# Calculated maximum atomic spin moment and volume per atom of crystals of space group Fm-3m that contain carbon

Here we give the maximum atomic spin moment and volume per atom of 7 crystals of space group Fm-3m that contain carbon. The values come from PBE calculations in VASP 6.6.1. The mean atomic mass comes from the formula alone, not from the calculations.

<table>
<tr><th>crystal</th><th>max. spin moment of an atom (μB)</th><th>mean atomic mass (u)</th><th>volume per atom (Å³)</th></tr>
<tr><td>Hf2Fe21C6</td><td>2.5</td><td>55.23</td><td>10.24</td></tr>
<tr><td>Sc2MnNi20C6</td><td>3.3</td><td>47.96</td><td>9.90</td></tr>
<tr><td>Mn21Ge2C6</td><td>1.6</td><td>47.28</td><td>9.88</td></tr>
<tr><td>Nb3Co20C6</td><td>1.0</td><td>52.74</td><td>9.84</td></tr>
<tr><td>TlCo22C6</td><td>2.0</td><td>54.24</td><td>9.78</td></tr>
<tr><td>Fe8Ni15C6</td><td>1.9</td><td>48.25</td><td>9.57</td></tr>
<tr><td>V2Ni21C6</td><td>0.0</td><td>48.50</td><td>9.54</td></tr>
</table>

The maximum atomic spin moment is largest for Sc2MnNi20C6 (3.3 μB) and smallest for V2Ni21C6 (0.0 μB). As a rule, the volume per atom is larger where the maximum atomic spin moment is larger. The rule does not always hold. Mn21Ge2C6 and TlCo22C6 are a counterexample. With 2.0 μB against 1.6 μB, TlCo22C6 has the larger maximum atomic spin moment. But its volume per atom is smaller: 9.78 Å³, against 9.88 Å³ for Mn21Ge2C6.